Listed below are 8 crystals of space group I4/mcm with their elastic constant C11, mean nearest-neighbour distance and band gap. These are calculated values, obtained with PBE in the unnamed code.

| crystal | C11 (GPa) | mean nearest-neighbour distance (Å) | band gap (eV) |
|---|---|---|---|
| MnSi2 | 375.27 | 2.41 | 0.000 |
| SrTiO3 | 299.29 | 2.11 | 1.925 |
| In2Pt | 132.44 | 2.86 | 0.000 |
| InRuSn4 | 109.03 | 2.92 | 0.000 |
| KBa4P3O | 56.57 | 2.68 | 1.280 |
| KBa4Sb3O | 47.55 | 2.88 | 1.040 |
| KBa4Bi3O | 42.77 | 2.93 | 0.766 |
| Na2Zn | 21.40 | 3.05 | 0.000 |

The mean nearest-neighbour distance and the elastic constant C11 tend to move in opposite directions: crystals with a larger mean nearest-neighbour distance mostly show a lower elastic constant C11. An exception can be seen in MnSi2, whose mean nearest-neighbour distance (2.41 Å) is larger than that of SrTiO3 (2.11 Å), while its elastic constant C11 (375.27 GPa) is higher than that of SrTiO3 (299.29 GPa).